Calculated electron affinity, ionisation energy and mean nearest-neighbour distance of films with (11-20) faces that contain carbon

The following table gives 16 films with (11-20) faces that contain carbon together with their electron affinity, ionisation energy and mean nearest-neighbour distance, as obtained from PBE calculations run in the unnamed code.

| crystal | crystal structure | film | electron affinity (eV) | ionisation energy (eV) | mean nearest-neighbour distance (Å) |
|---|---|---|---|---|---|
| WSi3C4(11-20) | P3m1 | 6.2 Å | 4.82 | 4.932 | 1.8386 |
| GePb3C2(11-20) | P3m1 | 4.0 Å | 4.14 | 4.638 | 2.3208 |
| TaSi2SnC2(11-20) | P3m1 | 6.2 Å | 4.60 | 4.622 | 2.0082 |
| Al2TeC(11-20) | R3m | 10.8 Å | 3.97 | 4.596 | 2.1109 |
| Si2Ge5C3(11-20) | R3m | 6.9 Å | 4.32 | 4.540 | 2.0223 |
| Si2GeC(11-20) | P3m1 | 3.5 Å | 4.44 | 4.494 | 1.9328 |
| Al2CS(11-20) | R3m | 5.2 Å | 4.33 | 4.404 | 2.0047 |
| VSiC2(11-20) | P3m1 | 7.8 Å | 4.36 | 4.388 | 1.8641 |
| Si2GeSnC2(11-20) | P3m1 | 7.1 Å | 4.20 | 4.346 | 1.9820 |
| SiGeSn3C3(11-20) | R3m | 3.6 Å | 4.28 | 4.300 | 1.9297 |
| Ge2Sn3C(11-20) | P3m1 | 8.3 Å | 4.16 | 4.287 | 2.4308 |
| Al4SiC2(11-20) | R-3m | 7.1 Å | 3.84 | 4.140 | 2.0379 |
| Al8SiSnC4(11-20) | – | 7 Å, Sn at the surface | 4.05 | 4.129 | 2.0518 |
| TiSiC2(11-20) | P3m1 | 8.0 Å | 3.41 | 4.116 | 1.9045 |
| SnC(11-20) | P3m1 | 3.6 Å | 3.72 | 4.048 | 1.8552 |
| K2PtC2(11-20) | P-3m1 | 7.8 Å | 2.25 | 2.627 | 2.0466 |

If you sort the table by electron affinity, you will find that a larger electron affinity generally means a higher ionisation energy. Not every pair follows this pattern. Compare VSiC2(11-20) and GePb3C2(11-20): VSiC2(11-20) has the larger electron affinity, 4.36 eV to 4.14 eV, and still its ionisation energy, 4.388 eV, is lower than the 4.638 eV of GePb3C2(11-20). Of all the crystals in the table, WSi3C4(11-20) has the largest electron affinity, at 4.82 eV, and K2PtC2(11-20) the smallest electron affinity, at 2.25 eV.